The following 14 crystals that contain gallium were calculated with MACE-MPA-0. The program was MACE 0.3.16. The table shows their transverse speed of sound, longitudinal speed of sound and maximum zone-centre phonon frequency without LO shift. One column differs in kind. The mean atomic mass follows from the formula and is not a calculated result.

| crystal | transverse speed of sound (km/s) | longitudinal speed of sound (km/s) | mean atomic mass (u) | max. phonon at Γ, no LO shift (cm⁻¹) |
|---|---|---|---|---|
| Sc5GaN6 (P-3m1) | 5.404 | 9.02 | 31.55 | 637 |
| Sc2AlGaO6 (R3) | 4.375 | 8.24 | 28.26 | 655 |
| Al5GaP3N3 (P3m1) | 4.100 | 7.75 | 28.30 | 714 |
| GaB2P3 (Imm2) | 3.882 | 6.94 | 30.71 | 482 |
| YAl2GaO6 (Cm) | 2.709 | 6.50 | 30.86 | 710 |
| Ga2BP3 (P3m1) | 3.360 | 6.22 | 40.53 | 557 |
| HfGa4O8 (C2/m) | 3.187 | 6.02 | 45.03 | 749 |
| AlGaInP3 (P3m1) | 3.205 | 5.95 | 50.74 | 425 |
| ZnGaIn3CdO8 (R3m) | 2.761 | 5.54 | 51.43 | 614 |
| GdGa3O6 (Cm) | 2.574 | 5.41 | 46.24 | 678 |
| GdGa2InO6 (Cm) | 2.654 | 5.14 | 50.75 | 639 |
| GaIr3Ge2 (P6/mmm) | 2.376 | 4.71 | 131.94 | 237 |
| LiGa3As2Se2 (P-4m2) | 2.250 | 4.05 | 65.49 | 350 |
| Ga3In2Sb5 (Imm2) | 2.025 | 3.72 | 104.76 | 196 |

The longitudinal speed of sound and the transverse speed of sound tend to rise together. Where the longitudinal speed of sound is higher, the transverse speed of sound is mostly higher too. Compare YAl2GaO6 and AlGaInP3. The longitudinal speed of sound of YAl2GaO6 is higher, at 6.50 km/s against 5.95 km/s. Yet its transverse speed of sound is lower: 2.709 km/s against 3.205 km/s. Among these crystals, the transverse speed of sound of Sc5GaN6 is highest, namely 5.404 km/s. That of Ga3In2Sb5 is lowest, namely 2.025 km/s. Whether all of these crystals can be made is not shown by such calculations. Some of them are purely theoretical.